### Computed mean nearest-neighbour distance, density of states near the Fermi level and density for a set of crystals that contain cobalt

The table below lists the mean nearest-neighbour distance, density of states near the Fermi level and density of 11 crystals that contain cobalt. All values were calculated with LDA in the unnamed plane-wave code.

```
crystal,mean nearest-neighbour distance (Å),DOS within 0.2 eV of the Fermi level (states/eV per atom),density (g/cm³)
Cr3Co3Ir2 (P-6m2),2.4582,1.01,13.35
CoNiCu2 (P4mm),2.4127,0.73,9.73
Co4Ni3Cu (Pmmm),2.3966,1.20,9.72
CoPt2W2Si4 (P3m1),2.3885,0.49,11.19
MnFe5Co4 (P4/mmm),2.3832,1.12,9.03
Co3PtSi4 (R3),2.3213,0.41,8.96
V3Co2NiSi3 (P3m1),2.2919,0.52,5.96
FeCoPd2B4 (Pm),1.9604,0.30,8.88
FeCoPt2B4 (Pm),1.9447,0.23,12.54
Mn2FeCoB4 (Pm),1.9422,0.60,7.29
YTi2CoH6 (Amm2),1.7862,0.47,5.06
```

The mean nearest-neighbour distance ranges from 1.7862 Å for YTi2CoH6 to 2.4582 Å for Cr3Co3Ir2. It can be seen that density and mean nearest-neighbour distance mostly rise together: the crystals with a higher density usually have a larger mean nearest-neighbour distance. An exception to this tendency is formed by FeCoPt2B4 and MnFe5Co4. The density of FeCoPt2B4 is higher (12.54 g/cm³ against 9.03 g/cm³), yet its mean nearest-neighbour distance (1.9447 Å) is smaller than that of MnFe5Co4 (2.3832 Å).